### Table of static permittivity and density for a set of crystals that contain oxygen

The following table gives calculated values for 8 crystals that contain oxygen. The static permittivity and density were computed with PBE, and all runs were performed with Quantum ESPRESSO.

| crystal | structure | static relative permittivity | density (g/cm³) |
|---|---|---|---|
| Sr2TaGaO6 | I4/m | 31 | 6.9 |
| LiGaO2 | R-3m | 19 | 4.9 |
| SiGe3O8 | P2 | 15 | 5.7 |
| SnO2 | P3_121 | 8 | 4.6 |
| GeO2 | P3_121 | 6 | 4.0 |
| Hf2GeO6 | C222 | 5 | 4.3 |
| SiO2 | P3_121 | 5 | 2.5 |
| BeSO4 | I-4 | 4 | 2.4 |

Where the static permittivity is higher, the density is usually higher too. One departure from the trend concerns LiGaO2 and SiGe3O8. With a static permittivity of 19, LiGaO2 lies above SiGe3O8 at 15, but its density, 4.9 g/cm³, is lower than that of SiGe3O8, 5.7 g/cm³.